For 11 films with (10-10) faces, band gap, ionisation energy and electron affinity as calculated with PBE+D3(BJ) using GPAW. Geometries come from a relaxation with PBEsol.

| crystal | crystal structure | film | band gap (eV) | ionisation energy (eV) | electron affinity (eV) |
|---|---|---|---|---|---|
| KMgSb(10-10) | P6_3mc | 8.3 Å | 0.8 | 2.6 | 1.866 |
| GaSb(10-10) | wurtzite | 14.9 Å | 0.4 | 4.4 | 3.970 |
| HgTe(10-10) | P3_121 | 10.4 Å | 0.4 | 4.8 | 4.377 |
| ZnTe(10-10) | P6_422 | 13.5 Å | 0.8 | 4.9 | 4.056 |
| GaP(10-10) | wurtzite | 10.0 Å | 1.5 | 5.2 | 3.705 |
| CdTe(10-10) | wurtzite | 11.9 Å | 1.3 | 5.2 | 3.948 |
| Li2HCl(10-10) | R-3m | 3.8 Å | 3.6 | 5.3 | 1.693 |
| Mg4CdO5(10-10) | – | 14 Å, Cd at the surface | 1.5 | 5.4 | 3.901 |
| BP(10-10) | wurtzite | 5.5 Å | 0.9 | 5.4 | 4.517 |
| ZnS(10-10) | wurtzite | 9.8 Å | 2.3 | 5.9 | 3.592 |
| LiGaS2(10-10) | P-3m1 | 18.3 Å | 1.4 | 6.3 | 4.816 |

GaP(10-10) and Li2HCl(10-10) have nearly the same ionisation energy (5.2 eV, 5.3 eV) but clearly different band gap (1.5 eV, 3.6 eV). Ionisation energy and band gap tend to rise together in this table. LiGaS2(10-10) and Li2HCl(10-10) go against this. LiGaS2(10-10) has the higher ionisation energy (6.3 eV against 5.3 eV) but a smaller band gap (1.4 eV against 3.6 eV).